A computational survey of maximum shift of a host atom and maximum gap near the Fermi level in point defects in crystals that contain hafnium

Using GPAW at the PBEsol level, we have calculated the maximum shift of a host atom and maximum gap near the Fermi level of 8 point defects in crystals that contain hafnium. The results are collected in the table below.

| crystal | crystal structure | defect | max. shift of a host atom (Å) | max. gap near the Fermi level (eV) |
|---|---|---|---|---|
| ZrHf2GeO8 | I-42m | O vacancy (3-fold site), cell of 23 atoms | 0.147 | 2.32 |
| ZrHfO4 | P-4m2 | Zr interstitial, cell of 25 atoms | 0.209 | 1.86 |
| Hf2SnS6 | – | S vacancy (next to 3 Hf), sheet, cell of 26 atoms | 0.511 | 1.07 |
| HfTeS | – | Te vacancy, sheet, cell of 35 atoms | 0.356 | 0.46 |
| HfSiC2 | R3m | Hf vacancy, cell of 27 atoms | 0.211 | 0.38 |
| Hf2Sn2SeS7 | Cm | Sn-on-Hf antisite, cell of 24 atoms | 0.208 | 0.27 |
| Zr2HfS6 | P-3m1 | Hf vacancy, cell of 35 atoms | 1.582 | 0.21 |
| HfGe2N4 | R3m | Hf vacancy (6-fold site), cell of 27 atoms | 0.090 | 0.20 |

No clear relationship between the maximum gap near the Fermi level and the maximum shift of a host atom emerges from this table. The maximum shift of a host atom is largest for the Hf vacancy in Zr2HfS6, at 1.582 Å, and smallest for the Hf vacancy in HfGe2N4, at 0.090 Å.